# Crystals that contain phosphorus and their bulk modulus and elastic constant C13

Below you'll find the bulk modulus and elastic constant C13 of 16 crystals that contain phosphorus. Everything was calculated in UPET at the PET-MAD-S 1.6 level.

| crystal | bulk modulus (GPa) | C13 (GPa) |
|---|---|---|
| NaMgP (P4/nmm) | 42 | 22 |
| In4Sb2AsP (R3m) | 50 | 31 |
| Zn2Pb2As3P (R3m) | 54 | 27 |
| Zn2SnPCl3 (P4/mmm) | 54 | 24 |
| Al3Ga3Sb5P (P3m1) | 55 | 27 |
| GaIn5P6 (P3m1) | 67 | 34 |
| Al5SbAsP3 (R3m) | 70 | 36 |
| Ga7As3P4 (R3) | 71 | 32 |
| AlGa3TlP5 (R3m) | 74 | 38 |
| Al2AsP (P3m1) | 74 | 32 |
| Al4AsP3 (P-4m2) | 76 | 56 |
| AlGa2P3 (I-4m2) | 79 | 57 |
| AlInB2P4 (R3m) | 98 | 62 |
| B5As2P2N (R3m) | 168 | 50 |
| TaP (I4_1md) | 170 | 109 |
| TaNb6P7 (P-6m2) | 170 | 120 |

There's a general trend here: the higher the elastic constant C13, the higher the bulk modulus, more or less. It doesn't hold for Al5SbAsP3 compared with Al2AsP. Its elastic constant C13 is higher (36 GPa against 32 GPa), yet its bulk modulus, at 70 GPa, is lower than that of Al2AsP, at 74 GPa. Of all the crystals listed, TaNb6P7 comes out with the highest elastic constant C13, 120 GPa, while NaMgP has the lowest, 22 GPa.